We have now completed PET-OMat-S calculations in UPET for 11 crystals of space group P4/mmm, and the table below gives the resulting mean nearest-neighbour distance and elastic constant C11 for each of them. Whether each of these crystals can be prepared is not something the calculations can answer, and a number of them exist only on paper.

| crystal | mean nearest-neighbour distance (Å) | C11 (GPa) |
|---|---|---|
| W2TeO9 | 1.92 | 567.0 |
| Mn2GaCoN | 2.04 | 318.2 |
| Sr2HfMnO6 | 2.13 | 287.7 |
| TiTaNb2N4 | 2.17 | 422.2 |
| V2SiN | 2.27 | 296.4 |
| CdSnSeO2 | 2.33 | 263.6 |
| YHfN2 | 2.35 | 373.2 |
| CoRuSi4 | 2.35 | 204.5 |
| FeCoNi5Pt | 2.51 | 256.4 |
| Zn2AlCu3 | 2.56 | 126.0 |
| Sn2TeS | 3.08 | 73.8 |

On the whole, crystals with a larger mean nearest-neighbour distance tend to have a lower elastic constant C11, although the trend is not without exceptions. This tendency does not hold everywhere. YHfN2 has a larger mean nearest-neighbour distance than Sr2HfMnO6 (2.35 Å against 2.13 Å), yet its elastic constant C11 of 373.2 GPa is higher than the 287.7 GPa of Sr2HfMnO6. Another pair that departs from the tendency is TiTaNb2N4 and Mn2GaCoN. Although the mean nearest-neighbour distance of TiTaNb2N4 is larger, at 2.17 Å compared with 2.04 Å, its elastic constant C11 is higher, with 422.2 GPa against 318.2 GPa for Mn2GaCoN.